This table holds Fermi velocity and density of states near the Fermi level for 15 crystals of three elements. The values come from PBE+D2 calculations run in Quantum ESPRESSO. Structural relaxation was done beforehand, with PBEsol. The mean atomic mass needs no calculation, since the formula already fixes it.

| crystal | structure | mean Fermi velocity (×10⁵ m/s) | mean atomic mass (u) | DOS within 0.2 eV of the Fermi level (states/eV per atom) |
|---|---|---|---|---|
| CoNi2Ru | R-3m | 2.9 | 69.3 | 1.34 |
| Ni2CuRu | R3m | 2.6 | 70.5 | 1.28 |
| FeCoNi2 | R-3m | 3.2 | 58.0 | 1.00 |
| CoNi2Cu | R3m | 3.1 | 60.0 | 1.00 |
| Ti2CuRu | P4/mmm | 2.7 | 65.1 | 0.95 |
| Nb2CuRu | P4/mmm | 3.3 | 87.6 | 0.79 |
| ScNbSi2 | Amm2 | 3.2 | 48.5 | 0.71 |
| ScNbGa2 | P4/mmm | 2.9 | 69.3 | 0.68 |
| ScNbGe2 | Amm2 | 3.5 | 70.8 | 0.58 |
| NbMoN2 | P-6m2 | 4.0 | 54.2 | 0.45 |
| CrMoC2 | P-3m1 | 2.9 | 43.0 | 0.45 |
| MnPd2Sb | Heusler | 5.5 | 97.4 | 0.42 |
| MnPd2As | Heusler | 5.7 | 85.7 | 0.37 |
| LiMnPd2 | Heusler | 6.7 | 68.7 | 0.28 |
| LiAg2Sn | Heusler | 12.1 | 85.3 | 0.23 |

- The Fermi velocity ranges from 2.6 ×10⁵ m/s for Ni2CuRu up to 12.1 ×10⁵ m/s for LiAg2Sn.
- The Fermi velocity and the density of states near the Fermi level tend to move in opposite directions: a higher Fermi velocity usually comes with a lower density of states near the Fermi level.
- Compare Nb2CuRu with CrMoC2. With 3.3 ×10⁵ m/s, Nb2CuRu has a higher Fermi velocity than CrMoC2 (2.9 ×10⁵ m/s), and still its density of states near the Fermi level of 0.79 states/eV per atom is higher than that of CrMoC2, which is 0.45 states/eV per atom.